Listed here are the distance to the site's neighbours and substitution energy of 18 tantalum-doped crystals. All values were obtained from PBEsol calculations run in VASP.

| crystal | crystal structure | defect | mean distance to neighbours (Å) | substitution energy (eV) |
|---|---|---|---|---|
| W7Mo | C2/m | Ta-doped, cell of 24 atoms | 2.749 | -0.5 |
| NbSi2 | P6_422 | Ta-doped, cell of 27 atoms | 2.695 | 0.2 |
| AlRu2Mo | Heusler | Ta-doped, cell of 32 atoms | 2.633 | -1.7 |
| WSi2 | I4/mmm | Ta-doped, −0.5% biaxial strain in the (001) plane, cell of 27 atoms | 2.619 | -0.2 |
| ZrPtGe | half-Heusler | Ta-doped, cell of 24 atoms | 2.573 | 2.3 |
| VCoNiSi3 | R3m | Ta-doped, cell of 24 atoms | 2.376 | 0.2 |
| CaN2 | I4/mmm | Ta-doped, cell of 24 atoms | 2.370 | 0.5 |
| VCoSi | I-4m2 | Ta-doped, −1% biaxial strain in the (001) plane, cell of 24 atoms | 2.369 | 0.1 |
| ZrHfN2 | P4/mmm | Ta-doped, −0.8% biaxial strain in the (001) plane, cell of 32 atoms | 2.220 | 1.7 |
| NbC | rock salt | Ta-doped, cell of 32 atoms | 2.214 | -0.1 |
| HfTiCN | R3m | Ta-doped, cell of 28 atoms | 2.206 | 0.9 |
| HfTiN2 | P4/mmm | Ta-doped, cell of 32 atoms | 2.177 | 1.5 |
| ZrAlWC | P-6m2 | Ta-doped, cell of 32 atoms | 2.166 | 0.2 |
| ZnCdSn2O6 | R3 | Ta-doped, cell of 40 atoms | 2.012 | -3.2 |
| HfTi3O8 | Immm | Ta-doped, cell of 36 atoms | 1.986 | 0.8 |
| WMoO6 | Cmcm | Ta-doped, cell of 32 atoms | 1.937 | -0.5 |
| W3MoO12 | P4 | Ta-doped, cell of 32 atoms | 1.929 | -0.5 |
| NaLiCrO4 | Cmcm | Ta-doped, cell of 28 atoms | 1.856 | -0.1 |

No clear relation between substitution energy and distance to the site's neighbours is seen in this table. Of all entries, Ta-doped W7Mo has the largest distance to the site's neighbours, at 2.749 Å, while Ta-doped NaLiCrO4 has the smallest distance to the site's neighbours, at 1.856 Å. All defects are taken as neutral, with energies given relative to the pure elements as the source and sink of atoms.